Overview of elastic constant C33 and volume per atom in crystals that contain aluminium

For 16 crystals that contain aluminium, we calculated the elastic constant C33 and volume per atom with PET-OMat-S+D3(BJ) in UPET, and the results are collected below.

```
crystal             C33 (GPa)  volume per atom (Å³)
AlAgHg2Te4 (I-42m)      50.74                32.484
AlIn3Sb3As (R3m)        87.91                31.757
Al3Ga5Te8 (P3m1)        24.31                30.024
Al2GaSb2As (P3m1)      115.19                26.837
Al2GaSbAs2 (P3m1)      124.83                24.882
Al3Ga5Se8 (P3m1)        34.14                24.476
Al6GaSbAs6 (R3m)       136.50                23.631
Al8Se5S3 (P3m1)         32.42                23.262
Al2GaSbP2 (I-4m2)      105.27                22.926
Al4GaAs5 (R3m)         141.81                22.811
Al3In2AsP4 (R3m)       143.38                22.749
AlGaIn2S6 (R3)         117.73                19.666
Al2InAs2N (I-4m2)       93.69                19.031
Y4AlGaN6 (R3)          126.56                15.185
Sc2AlN3 (R3)           142.96                12.257
GaAlN2 (P3m1)          381.31                10.953
```

A larger volume per atom tends to go with a lower elastic constant C33, although not in every case. Comparing Al6GaSbAs6 and Al2InAs2N shows an exception. The volume per atom is larger for Al6GaSbAs6 (23.631 Å³) than for Al2InAs2N (19.031 Å³). The elastic constant C33, however, is higher for Al6GaSbAs6 (136.50 GPa) than for Al2InAs2N (93.69 GPa). Another counter-example: although Al2GaSb2As has a larger volume per atom than Al8Se5S3 (26.837 Å³ and 23.262 Å³ respectively), its elastic constant C33 is higher, at 115.19 GPa compared with 32.42 GPa.